Formation energy, density, band gap and mean nearest-neighbour distance of crystals that contain phosphorus

Listed are 6 crystals that contain phosphorus. For each, formation energy, density, band gap and mean nearest-neighbour distance were calculated with BLYP, using VASP.

\begin{tabular}{lrrrrr}
\hline
crystal & structure & formation energy (eV/atom) & density (g/cm³) & band gap (eV) & mean nearest-neighbour distance (Å) \\
\hline
ThP2 & P4/nmm & -1.05 & 6.9 & 0.000 & 2.921 \\
Sr2Ti2P2OF2 & I4/mmm & -2.51 & 4.0 & 0.000 & 2.387 \\
Ta5NbP6 & P-6 & -0.38 & 8.5 & 0.000 & 2.484 \\
Al2PN & R-3m & -0.43 & 3.3 & 0.000 & 2.267 \\
B2PN & P3m1 & -0.20 & 3.0 & 1.101 & 1.716 \\
Y3ZnTlP4 & P-43m & -0.98 & 3.8 & 1.215 & 2.676 \\
\hline
\end{tabular}

Density and mean nearest-neighbour distance tend to rise together across the table. One exception: density is 4.0 g/cm³ for Sr2Ti2P2OF2 and 3.8 g/cm³ for Y3ZnTlP4, while mean nearest-neighbour distance is 2.387 Å for Sr2Ti2P2OF2 and 2.676 Å for Y3ZnTlP4, so the mean nearest-neighbour distance of Sr2Ti2P2OF2 is smaller despite its higher density. Density: maximum 8.5 g/cm³ for Ta5NbP6, minimum 3.0 g/cm³ for B2PN.

Densities from BLYP are usually slightly too low, because its volumes are slightly larger than measured.